This table holds calculated lattice parameters a for 13 crystals with the zinc-blende structure. The method was PBEsol, and the program was VASP. Mean atomic mass comes from the formula, not from the calculations.

| crystal | a (Å) | mean atomic mass (u) |
|---|---|---|
| MgS | 5.650 | 28.18 |
| SnTe | 7.087 | 123.16 |
| CuO | 4.416 | 39.77 |
| BN | 3.607 | 12.41 |
| AgCl | 5.883 | 71.66 |
| TiH | 4.293 | 24.44 |
| ZnSe | 5.640 | 72.18 |
| NaF | 5.089 | 20.99 |
| GaAs | 5.693 | 72.32 |
| CsN | 6.328 | 73.46 |
| BP | 4.521 | 20.89 |
| GaF | 5.537 | 44.36 |
| InP | 5.879 | 72.90 |

In most cases, where the lattice parameter a is larger, the mean atomic mass is higher. Compare MgS and GaF. MgS has the larger lattice parameter a, 5.650 Å against 5.537 Å. Its mean atomic mass, 28.18 u, is still lower than the 44.36 u of GaF. Top of the range in lattice parameter a: SnTe, 7.087 Å. Bottom: BN, 3.607 Å.